This table gives maximum atomic spin moment and gap between filled and empty levels for 10 point defects in crystals that contain oxygen. Calculations done in the unnamed plane-wave code at the DD-r2SCANH level. Relaxation was done separately, with HSE06.

| crystal | crystal structure | defect | max. spin moment of an atom (μB) | gap between filled and empty levels (eV) |
|---|---|---|---|---|
| LiO | P6_3/mmc | Co-doped, cell of 72 atoms | 1.9 | 4.5 |
| GeO2 | P3_121 | Fe-doped, cell of 27 atoms | 3.5 | 3.9 |
| YTaO4 | C2/c | Mo-doped, cell of 24 atoms | 0.6 | 3.0 |
| MgVO3 | Cmcm | N-doped, cell of 40 atoms | 0.8 | 4.9 |
| BaTiO3 | Amm2 | As-doped, cell of 40 atoms | 0.4 | 1.7 |
| HfNb3O6 | R-3 | Br-doped, cell of 40 atoms | 0.4 | 1.4 |
| Al2O3 | Pbcn | Hg-doped, cell of 40 atoms | 0.3 | 2.8 |
| Y2Si2O7 | C2/m | V-doped, cell of 33 atoms | 0.8 | 5.3 |
| HfSiO4 | I4_1/amd | Rh-doped, cell of 48 atoms | 0.7 | 3.2 |
| Li2O | antifluorite | Hg-doped, cell of 48 atoms | 0.2 | 3.1 |

Largest value of gap between filled and empty levels is for V-doped Y2Si2O7 (5.3 eV). Smallest is for Br-doped HfNb3O6 (1.4 eV). Where the gap between filled and empty levels is larger, the maximum atomic spin moment is mostly larger as well. V-doped Y2Si2O7 and Fe-doped GeO2 go against this. Gap between filled and empty levels: 5.3 eV for V-doped Y2Si2O7, 3.9 eV for Fe-doped GeO2. Maximum atomic spin moment: 0.8 μB for V-doped Y2Si2O7, 3.5 μB for Fe-doped GeO2. So V-doped Y2Si2O7 has the larger gap between filled and empty levels but the smaller maximum atomic spin moment.